The table lists the effective hole mass and band gap of 12 crystals that contain titanium, calculated with mBJ in VASP. Structural relaxation was done separately, with PBEsol. Mean atomic mass is set by the formula alone and is not a calculated quantity.

| crystal | mean atomic mass (u) | hole mass (mₑ) | band gap (eV) |
|---|---|---|---|
| HfTiPb2O6 (I4/m) | 73.68 | 0.74 | 2.9 |
| TiPbSeO2 (P4mm) | 73.21 | 0.57 | 1.2 |
| TiSiPb2O6 (Fm-3m) | 58.63 | 0.52 | 2.1 |
| TiZnCdSnO6 (R3) | 44.04 | 1.66 | 3.8 |
| ZrHfTi2O8 (Imm2) | 41.12 | 2.27 | 3.3 |
| Sr2ZrTiO6 (Amm2) | 41.03 | 1.64 | 3.6 |
| Sr2TiO4 (I4/mmm) | 41.01 | 1.78 | 3.0 |
| TiZn2GeO6 (R3) | 34.73 | 2.93 | 3.3 |
| TiGe3O8 (C2/m) | 32.81 | 1.66 | 3.2 |
| MgTiO3 (R3c) | 24.03 | 2.70 | 4.3 |
| TiSiO4 (Pmmm) | 23.32 | 2.27 | 2.3 |
| Li2TiZnH8 (P-1) | 11.27 | 2.11 | 1.9 |

Of all entries, TiZn2GeO6 has the largest effective hole mass, at 2.93 mₑ, and TiSiPb2O6 the smallest, at 0.52 mₑ. Across the table, effective hole mass and mean atomic mass mostly move in opposite directions, a larger effective hole mass usually meaning a lower mean atomic mass.

ZrHfTi2O8 runs against this trend: its effective hole mass is larger than that of TiGe3O8 (2.27 mₑ against 1.66 mₑ), yet its mean atomic mass, at 41.12 u, is higher than the 32.81 u of TiGe3O8. The 3 crystals that contain lead have a mean effective hole mass of 0.61 mₑ, the others 2.11 mₑ.